We ran MACE-MPA-0 calculations in MACE 0.3.16 for 9 crystals that contain nickel, and the table shows the resulting Debye temperature and Young's modulus.

```
crystal             elastic Debye temperature (K)  Young's modulus (GPa)
TaCo8NiMo2 (Pmm2)                           495.9                    313
FeNi2Pd2Pt (C2)                             361.2                    208
MnFe2Ni5 (C222)                             481.4                    228
NiIrGe (Amm2)                               274.5                    139
MgNi2Ge (Heusler)                           307.9                     88
Al2NiRu (Heusler)                           513.5                    235
Ni3Cu (Cu3Au type)                          450.2                    212
MnCoNi6 (Pmm2)                              460.9                    216
NiPd6PtSi4Ge4 (Cm)                          323.7                    135
```

There is a general trend in the table for the Debye temperature to be higher where the Young's modulus is higher. One exception is TaCo8NiMo2. Its Young's modulus is higher than that of Al2NiRu (313 GPa against 235 GPa), yet its Debye temperature is lower (495.9 K against 513.5 K). The 3 crystals that contain germanium have a mean Young's modulus of 121 GPa. The others average 235 GPa.